**Arsenic vacancies: maximum shift of a host atom and outward shift of the neighbours**

The table lists the maximum shift of a host atom and outward shift of the neighbours of 7 arsenic vacancies. We calculate all values with GFN1-xTB in tblite.

```
crystal	crystal structure	defect	max. shift of a host atom (Å)	mean outward shift of neighbours (Å)
AlGa2As3	Imm2	As vacancy (next to 1 Al and 3 Ga), −1% biaxial strain in the (001) plane, cell of 29 atoms	0.873	-0.46
Ga3As2P	P3m1	As vacancy (site 1 of 2), cell of 23 atoms	0.788	-0.33
Al2GaAs3	P3m1	As vacancy (next to 1 Al and 3 Ga), cell of 23 atoms	0.756	-0.33
Al2Ga4As3P3	Cm	As vacancy (next to 2 Al and 2 Ga), cell of 35 atoms	0.599	-0.31
GaAlAs2	Cm	As vacancy (site 6 of 6), cell of 35 atoms	0.595	-0.34
GaAs	wurtzite	As vacancy, cell of 35 atoms	0.535	-0.29
Ga2In2AsN3	Pm	As vacancy, cell of 31 atoms	0.506	-0.24
```

The maximum shift of a host atom and the outward shift of the neighbours mostly move in opposite directions: a larger maximum shift of a host atom usually comes with a smaller outward shift of the neighbours. The As vacancy in Ga3As2P does not follow this trend. Its maximum shift of a host atom is larger than that of the As vacancy in GaAlAs2 (0.788 Å against 0.595 Å), but its outward shift of the neighbours is larger (−0.33 Å against −0.34 Å). The mean outward shift of the neighbours is −0.36 Å for the 4 crystals that contain aluminium, compared with −0.29 Å for the rest of the table. The outward shift of the neighbours ranges from −0.46 Å for the As vacancy in AlGa2As3 up to −0.24 Å for the As vacancy in Ga2In2AsN3.